Below are calculated distance to the site's neighbours and density of states near the Fermi level for 12 point defects in crystals that contain germanium. The values come from PBEsol calculations run in VASP 6.6.1.

| crystal | crystal structure | defect | mean distance to neighbours (Å) | DOS within 0.4 eV of the Fermi level (states/eV per atom) |
|---|---|---|---|---|
| GeSn | I-4m2 | 6.25% As, +1.5% biaxial strain in the (001) plane | 2.7155 | 0.14 |
| SiGe3Sn4 | P3m1 | 6.25% In, +3% biaxial strain in the (0001) plane | 2.6844 | 0.17 |
| Si3GeC2 | Cm | P-doped, cell of 24 atoms | 1.8571 | 0.18 |
| Si6GeC5 | Cm | 16.7% Sb | 2.3048 | 0.21 |
| Si2GeC | P3m1 | N-doped, cell of 32 atoms | 2.0458 | 0.21 |
| WSiGe | I4mm | 20% V | 2.6192 | 0.26 |
| Pt8Si7Ge | Pm | 7.14% As | 2.7038 | 0.26 |
| SiGe2Sn | P6_3mc | 25% Nb, +0.8% biaxial strain in the (0001) plane | 2.5333 | 0.28 |
| Ni5Pt3Si2Ge2 | P3m1 | 16.7% Zn | 2.6200 | 0.42 |
| MnAlGe | P4/nmm | 12.5% Co | 2.5807 | 0.52 |
| Hf4Co7Ge6 | Im-3m | Zn-doped, cell of 34 atoms | 2.5595 | 0.54 |
| LaPd2Ge2 | I4/mmm | 10% Ga | 2.5128 | 0.61 |

Density of states near the Fermi level and distance to the site's neighbours show no consistent trend with respect to each other here.